# Layer spacing, energy above the bulk and band gap in sheets that contain tin

For 14 sheets that contain tin, we calculated the layer spacing, energy above the bulk and band gap with LDA, using CP2K. The results are collected in the table that follows.

```
crystal          form  layer spacing (Å)  energy above the bulk (J/m²)  band gap (eV)
ZnSn3O4      3 layers               4.67                         0.366            0.7
TiSn4S10     2 layers               5.56                         0.258            0.5
SnS2         5 layers               5.65                         0.213            0.9
SnF4         2 layers               3.71                         0.519            3.7
SnSe2        5 layers               5.89                         0.213            0.4
SnSeS        4 layers               5.85                         0.231            0.6
SnPbO2       2 layers               4.71                         0.336            1.1
ZrSnSe4      2 layers               6.01                         0.231            0.0
Sn2BiSb3Te8  2 layers              13.60                         0.261            0.3
PbSnS2       3 layers               5.65                         0.503            0.4
SnO          2 layers               4.69                         0.495            0.8
SnSb2Te2Se2  2 layers              13.33                         0.383            0.0
ZrSnSe3S     2 layers               5.99                         0.227            0.6
SnO2         5 layers               4.18                         0.324            1.4
```

The band gap and the layer spacing are broadly linked in an inverse way, in that crystals with a larger band gap mostly show a smaller layer spacing. Compare ZrSnSe3S and PbSnS2: the band gap is larger for ZrSnSe3S (0.6 eV, against 0.4 eV), while the layer spacing is larger (5.99 Å, against 5.65 Å).